**Computed minimum direct gap, electron affinity and ionisation energy for films with (010) faces**

Here you'll find 8 films with (010) faces. For each, the minimum direct gap, electron affinity and ionisation energy were calculated with PBEsol in GPAW 26.7.0. Before these calculations, all structures had been relaxed with r2SCAN.

| crystal | crystal structure | film | minimum direct gap (eV) | electron affinity (eV) | ionisation energy (eV) |
|---|---|---|---|---|---|
| Ta2O5(010) | Cmmm | 19.7 Å | 1.734 | 4.9 | 5.7 |
| TiSiO4(010) | Cmmm | 9.4 Å | 0.497 | 6.8 | 7.3 |
| Si2N2O(010) | Cmc2_1 | 8.3 Å | 3.261 | 3.1 | 6.3 |
| Ga3In2As5(010) | Cm | 4.1 Å | 1.760 | 3.5 | 5.1 |
| Al2GaSb2As(010) | Imm2 | 19.1 Å | 0.644 | 4.1 | 4.7 |
| Si5Sn(010) | Imm2 | 5.9 Å, H-capped | 1.134 | 3.1 | 4.2 |
| HfTiO4(010) | P2_12_12 | 5.1 Å | 2.856 | 3.9 | 6.7 |
| CaH2(010) | Pnma | 5.3 Å | 3.329 | 1.2 | 4.5 |

Crystals with a larger electron affinity tend to have a smaller minimum direct gap. HfTiO4(010) doesn't follow this tendency: its electron affinity is larger than that of Si5Sn(010) (3.9 eV against 3.1 eV), yet its minimum direct gap is larger (2.856 eV against 1.134 eV). CaH2(010) comes out on top for minimum direct gap with 3.329 eV, while TiSiO4(010) sits at the bottom with 0.497 eV.